# Lattice parameter a and density across crystals of space group P-43m

Here are lattice parameter a and density for 8 crystals of space group P-43m. None of these are measured. They were calculated with SevenNet-l3i5+D3(BJ) in SevenNet 0.13.0. Mean atomic mass comes from the formula alone. No calculation is needed.

```json
[
  {"crystal": "GaIn3N4", "a (Å)": 4.892, "density (g/cm³)": 6.67, "mean atomic mass (u)": 58.8},
  {"crystal": "Ga3InN4", "a (Å)": 4.643, "density (g/cm³)": 6.30, "mean atomic mass (u)": 47.5},
  {"crystal": "La4ZnAs4O", "a (Å)": 6.274, "density (g/cm³)": 6.30, "mean atomic mass (u)": 93.7},
  {"crystal": "MgCd3O4", "a (Å)": 4.980, "density (g/cm³)": 5.72, "mean atomic mass (u)": 53.2},
  {"crystal": "MgBe3Te4", "a (Å)": 5.794, "density (g/cm³)": 4.80, "mean atomic mass (u)": 70.2},
  {"crystal": "GaAl3N4", "a (Å)": 4.403, "density (g/cm³)": 4.02, "mean atomic mass (u)": 25.8},
  {"crystal": "Mg3CdO4", "a (Å)": 4.708, "density (g/cm³)": 3.97, "mean atomic mass (u)": 31.2},
  {"crystal": "Al3BP4", "a (Å)": 5.166, "density (g/cm³)": 2.60, "mean atomic mass (u)": 27.0}
]
```

Compare mean atomic mass and lattice parameter a. In most cases, the crystal with the higher mean atomic mass also has the larger lattice parameter a. GaIn3N4 and Al3BP4 are one exception. The mean atomic mass of GaIn3N4 is higher (58.8 u against 27.0 u). But its lattice parameter a is smaller (4.892 Å against 5.166 Å). For the 3 crystals that contain gallium, the mean lattice parameter a comes to 4.646 Å. For all other crystals, it comes to 5.384 Å. The lattice parameter a ranges from 4.403 Å for GaAl3N4 to 6.274 Å for La4ZnAs4O.